The table summarizes the maximum shift of a host atom and maximum gap near the Fermi level computed for 16 point defects in crystals that contain sodium, using the PBEsol method as implemented in the unnamed plane-wave code.

```
crystal     crystal structure                                               defect  max. shift of a host atom (Å)  max. gap near the Fermi level (eV)
Na2MoO4                spinel                         Na vacancy, cell of 27 atoms                          0.140                               4.393
Na6S5O                   P31m            S vacancy (site 2 of 3), cell of 35 atoms                          1.221                               1.177
Na3InP2O8                C2/m                    He interstitial, cell of 43 atoms                          0.113                               3.588
Na3VO4                  I-42m                          V vacancy, cell of 31 atoms                          1.405                               1.267
Na6BrCl5                 C2/m           Cl vacancy (site 1 of 3), cell of 35 atoms                          0.027                               3.400
Na6WSnO8                   P2            O vacancy (site 4 of 4), cell of 31 atoms                          0.390                               1.740
ThNa2F6                 P-62m                         Na vacancy, cell of 26 atoms                          0.554                               6.694
NaLiAg2Cl4               Pmm2                  Ag-on-Li antisite, cell of 32 atoms                          0.105                               1.560
NaCrSe2                  R-3m                         Na vacancy, cell of 27 atoms                          0.078                               0.750
Na2MnCl4                 Pbam           Cl vacancy (4-fold site), cell of 27 atoms                          0.668                               1.223
Na3Ag2Cl5                Immm           Na vacancy (site 1 of 2), cell of 29 atoms                          0.218                               2.032
NaLiTaNbO6                 R3                         Li vacancy, cell of 39 atoms                          0.140                               4.198
Na7Al3O8                  P-1           Al vacancy (site 3 of 3), cell of 35 atoms                          0.859                               2.531
Na2PbO2            P2_12_12_1  O vacancy (next to 5 Na and 1 Pb), cell of 39 atoms                          0.192                               1.139
Na3LiAl4O8                 C2           Al vacancy (site 1 of 3), cell of 31 atoms                          0.525                               3.619
NaHO                   P2_1/m                          H vacancy, cell of 23 atoms                          0.430                               2.725
```

The maximum gap near the Fermi level and the maximum shift of a host atom of the listed crystals do not appear to be correlated in any clear way.